Using VASP 6.6.1 with SCAN, we obtained the maximum atomic spin moment and gap between filled and empty levels of 12 point defects in crystals that contain nitrogen, listed below. The geometries used here come from earlier relaxations with PBEsol.

```
crystal     crystal structure                                                     defect  max. spin moment of an atom (μB)  gap between filled and empty levels (eV)
Si3N4                   I-43d                                 Ge-doped, cell of 28 atoms                             0.312                                      0.59
Si2GeN4                P2_1/m                 Si vacancy (site 2 of 2), cell of 27 atoms                             0.721                                      0.00
ScInN2                   R-3m                                 Ge-doped, cell of 28 atoms                             0.239                                      0.00
Ga5InN6                    R3                  N vacancy (site 3 of 4), cell of 23 atoms                             0.116                                      0.00
Al2GaN3                    Cm                                 Hg-doped, cell of 36 atoms                             0.297                                      0.00
Hf5GeN8                    Pm                                                    12.5% C                             0.395                                      1.36
La2Si3N4O3            P-42_1m                                                    16.7% B                             0.166                                      0.00
ScAl2GaN4                  Pm  N vacancy (next to 1 Al, 1 Ga and 2 Sc), cell of 31 atoms                             0.156                                      0.67
Al3NO3                   R-3m         Al vacancy (next to 1 N and 3 O), cell of 27 atoms                             0.709                                      0.00
Si3Ge3N8                   R3                               Si vacancy, cell of 27 atoms                             0.567                                      0.60
Ga3AlN4                  Amm2                               Al vacancy, cell of 31 atoms                             0.530                                      0.05
Ge3N4                    P31c                 Ge vacancy (site 1 of 2), cell of 27 atoms                             0.655                                      0.00
```

The maximum atomic spin moment does not follow the gap between filled and empty levels in any obvious way here. A similar gap between filled and empty levels does not mean a similar maximum atomic spin moment: Ge-doped Si3N4 and the Si vacancy in Si3Ge3N8 have 0.59 eV and 0.60 eV, but 0.312 μB and 0.567 μB. On average, the maximum atomic spin moment is 0.585 μB for the 4 crystals that contain germanium and 0.316 μB for the others.